The table below lists the elastic constant C11 and mean nearest-neighbour distance of 7 crystals of space group I-42m that contain oxygen, all calculated with MACE-MPA-0 in MACE.

```
crystal,C11 (GPa),mean nearest-neighbour distance (Å)
Hf3NbO8,420.1,2.021
ZrHf2NbO8,405.8,2.024
Zr2GeSnO8,366.3,1.973
ZrTiNb2O8,346.9,1.973
Zr2HfSiO8,335.7,1.912
ZnBe3O4,275.9,1.709
V2CrO6,165.8,1.836
```

Reading down the mean nearest-neighbour distance column, ZrHf2NbO8 has the largest value at 2.024 Å, and ZnBe3O4 has the smallest at 1.709 Å. In most rows, the mean nearest-neighbour distance is larger when the elastic constant C11 is higher. This is a tendency rather than a strict rule. An exception appears with Hf3NbO8 and ZrHf2NbO8. Although Hf3NbO8 has the higher elastic constant C11 (420.1 GPa against 405.8 GPa), its mean nearest-neighbour distance of 2.021 Å is smaller than the 2.024 Å of ZrHf2NbO8.